# Calculated minimum direct gaps for crystals of space group R-3m

For 9 crystals of space group R-3m, we calculated the minimum direct gaps with LDA, running VASP. Here is what came out. The crystal structures were relaxed beforehand with PBE. The mean atomic mass needs no calculation, since the formula fixes it.

| crystal | mean atomic mass (u) | minimum direct gap (eV) |
|---|---|---|
| SrCaO2 | 39.92 | 3.446 |
| SiC | 20.05 | 1.802 |
| ScAlN2 | 24.99 | 1.423 |
| AgHF2 | 36.72 | 1.393 |
| ScInN2 | 46.95 | 1.360 |
| ScGaN2 | 35.67 | 1.165 |
| KBiTe2 | 125.82 | 1.101 |
| ZrRuN2 | 55.08 | 0.622 |
| CsTe2O6 | 53.79 | 0.345 |

As a rough rule here, the larger the minimum direct gap, the lower the mean atomic mass. A case that breaks the pattern is SrCaO2 next to ScAlN2. Its minimum direct gap is larger, 3.446 eV compared with 1.423 eV, and still its mean atomic mass is higher, 39.92 u compared with 24.99 u. Along ScAlN2 1.423 eV, ScGaN2 1.165 eV, ScInN2 1.360 eV, where only one element moves down its group, the minimum direct gap shows no steady trend. The minimum direct gap is largest for SrCaO2 and smallest for CsTe2O6, with values of 3.446 eV and 0.345 eV.